The table below lists maximum zone-centre phonon frequency without LO shift, formation energy, Poisson's ratio and volume per atom for 6 crystals of space group Pmn2_1. All values were calculated with rVV10 in the unnamed plane-wave code.

| crystal | max. phonon at Γ, no LO shift (cm⁻¹) | formation energy (eV/atom) | Poisson's ratio | volume per atom (Å³) |
|---|---|---|---|---|
| Ge2BrN | 561.8 | -0.1865 | 0.24 | 20.2 |
| Ge2SeS | 285.3 | -0.3441 | 0.26 | 23.6 |
| GeSnSe2 | 201.6 | -0.3594 | 0.28 | 26.9 |
| GeSnS2 | 294.3 | -0.5192 | 0.25 | 24.1 |
| MoTeSe | 295.1 | -0.3275 | 0.27 | 24.9 |
| SnO | 463.6 | -1.3655 | 0.26 | 19.7 |

As a general tendency, the maximum zone-centre phonon frequency without LO shift is lower in crystals whose volume per atom is larger. For MoTeSe and Ge2SeS the pattern is reversed: MoTeSe leads in volume per atom (24.9 Å³ against 23.6 Å³), yet its maximum zone-centre phonon frequency without LO shift is higher (295.1 cm⁻¹ against 285.3 cm⁻¹). For the 3 crystals that contain selenium, the volume per atom averages 25.1 Å³. The other crystals average 21.3 Å³.